**Minimum optical phonon frequency and volume per atom of crystals of three elements**

Each row of the table belongs to one of 14 crystals of three elements and shows its minimum optical phonon frequency and volume per atom, as the unnamed code calculates them with r2SCAN+D3(BJ).

| crystal | min. optical phonon at Γ (cm⁻¹) | volume per atom (Å³) |
|---|---|---|
| H3C4N (P-1) | 36 | 9.7 |
| Sc2ReO5 (P4/n) | -38 | 10.9 |
| LiNbO3 (R-3) | 177 | 10.9 |
| YTaO4 (P-4m2) | -176 | 11.3 |
| MgZnO2 (Pmc2_1) | 98 | 11.7 |
| PaYO4 (I4_1/amd) | 140 | 12.8 |
| KNbO3 (R3m) | 188 | 12.9 |
| AgNO2 (Imm2) | 38 | 13.0 |
| CeSO (half-Heusler) | 143 | 18.5 |
| CeSeO (half-Heusler) | 77 | 20.5 |
| Ga2AsP (R3m) | 73 | 21.2 |
| SiGeS4 (I4_1/a) | 42 | 21.5 |
| HfGeO4 (P6_3mc) | -33 | 25.1 |
| As3PTe6 (Pm) | 43 | 28.1 |

Of all entries, KNbO3 has the highest minimum optical phonon frequency, at 188 cm⁻¹, and YTaO4 the lowest minimum optical phonon frequency, at -176 cm⁻¹. Knowing the volume per atom of a crystal in this table tells us little about its minimum optical phonon frequency. With 12.9 Å³ and 13.0 Å³, KNbO3 and AgNO2 almost match in volume per atom, yet they reach a minimum optical phonon frequency of 188 cm⁻¹ and 38 cm⁻¹. Where the table gives a negative frequency, the mode is in fact imaginary. The structure then does not sit at a stable point in this form.